This table contains 9 zinc vacancies in crystals that contain oxygen with their outward shift of the neighbours and maximum shift of a host atom, calculated with SevenNet-l3i5 in SevenNet.

| crystal | crystal structure | defect | mean outward shift of neighbours (Å) | max. shift of a host atom (Å) |
|---|---|---|---|---|
| ZnCdO2 | Pmm2 | Zn vacancy, +1% biaxial strain in the (100) plane, cell of 31 atoms | 0.5 | 0.49 |
| MgZnO2 | P3m1 | Zn vacancy, cell of 35 atoms | 0.3 | 0.43 |
| ZnSiO3 | C2/m | Zn vacancy, cell of 29 atoms | 0.1 | 0.33 |
| Mg3Zn2CdO6 | Pm | Zn vacancy (site 2 of 2), cell of 23 atoms | 0.2 | 0.27 |
| MgZn5O6 | C222 | Zn vacancy (site 2 of 3), cell of 23 atoms | 0.2 | 0.23 |
| Zn4SiSnO8 | F-43m | Zn vacancy, cell of 27 atoms | 0.1 | 0.20 |
| ZnO | zinc blende | Zn vacancy, cell of 31 atoms | 0.2 | 0.20 |
| Zn2Ni3O8 | P6_3mc | Zn vacancy (4-fold site), cell of 25 atoms | 0.0 | 0.10 |
| ZnAl2O4 | spinel | Zn vacancy, cell of 27 atoms | 0.1 | 0.09 |

Maximum shift of a host atom ranges from 0.09 Å for the Zn vacancy in ZnAl2O4 to 0.49 Å for the Zn vacancy in ZnCdO2. The data show a general tendency for outward shift of the neighbours to increase as maximum shift of a host atom increases. The tendency does not hold for the Zn vacancy in ZnSiO3 compared with the Zn vacancy in ZnO. Although the Zn vacancy in ZnSiO3 has the larger maximum shift of a host atom (0.33 Å, against 0.20 Å for the Zn vacancy in ZnO), its outward shift of the neighbours of 0.1 Å is smaller than the 0.2 Å of the Zn vacancy in ZnO.